**Crystals of space group Cm: Debye temperature and Young's modulus**

The table below lists the Debye temperature and Young's modulus of 15 crystals of space group Cm, all calculated with PET-OMat-S in UPET 0.3.1.

```
crystal        elastic Debye temperature (K)  Young's modulus (GPa)
CdAg2SnTe3S                              158                  34.02
MgZnCd2Te4                               173                  37.69
ZnCd2Hg3Te3S3                            166                  40.28
Zn3CdHgTe5                               182                  46.80
AlIn5As3P3                               277                  75.56
GePb3C2                                  217                  76.33
Al3GaIn2SbAs5                            292                  80.00
Al4In2As5P                               330                  88.61
Zn3Al3AsP2S3                             410                  99.44
AlIn5P2N4                                356                 112.85
SiGe3                                    378                 114.20
Al3Ga2In3PN7                             488                 166.44
W2P3N                                    421                 221.61
NiPt3W                                   310                 258.24
Si4PbC5                                  761                 349.33
```

Looking down the columns, crystals with a higher Young's modulus usually also show a higher Debye temperature. Compare NiPt3W with Zn3Al3AsP2S3. Although NiPt3W has the higher Young's modulus, 258.24 GPa against 99.44 GPa, its Debye temperature of 310 K is lower than that of Zn3Al3AsP2S3, 410 K. Splitting the table helps here: 4 crystals contain cadmium, with a mean Young's modulus of 39.70 GPa, while the others average 149.33 GPa.